**Maximum zone-centre phonon frequency without LO shift, volume per atom, minimum optical phonon frequency and density of states near the Fermi level across crystals of three elements**

Here you will find 9 crystals of three elements, each with its maximum zone-centre phonon frequency without LO shift, volume per atom, minimum optical phonon frequency and density of states near the Fermi level as calculated in the unnamed code at the r2SCAN level.

| crystal | max. phonon at Γ, no LO shift (cm⁻¹) | volume per atom (Å³) | min. optical phonon at Γ (cm⁻¹) | DOS within 0.2 eV of the Fermi level (states/eV per atom) |
|---|---|---|---|---|
| HfV3N4 (P4/mmm) | 658.28 | 9.558 | −139.9 | 0.8 |
| InAg2Au (P-3m1) | 160.16 | 18.906 | 46.7 | 0.3 |
| GaBSb2 (C2/m) | 227.28 | 19.659 | 72.2 | 0.4 |
| ThIr2Si2 (P4/nmm) | 434.07 | 17.328 | 77.8 | 0.5 |
| Mn4Co3Pt (P4/mmm) | 313.26 | 12.384 | 89.9 | 0.7 |
| Nb2W2C3 (I4/mmm) | 702.96 | 11.979 | 93.5 | 0.5 |
| MnAlCu2 (Heusler) | 283.62 | 12.899 | 149.6 | 0.3 |
| AlCuAu (half-Heusler) | 244.50 | 16.541 | 154.9 | 0.3 |
| TiMoC2 (P-6m2) | 698.15 | 11.889 | 285.6 | 0.4 |

GaBSb2 has the largest volume per atom in the table, at 19.659 Å³, and HfV3N4 the smallest, at 9.558 Å³. The volume per atom mostly falls as the maximum zone-centre phonon frequency without LO shift rises. ThIr2Si2 does not fit this tendency. Its maximum zone-centre phonon frequency without LO shift is higher than that of MnAlCu2 (434.07 cm⁻¹ against 283.62 cm⁻¹), yet its volume per atom is larger (17.328 Å³ against 12.899 Å³). In this table, a negative frequency stands for an imaginary one. An imaginary frequency means the structure is not stable in this form.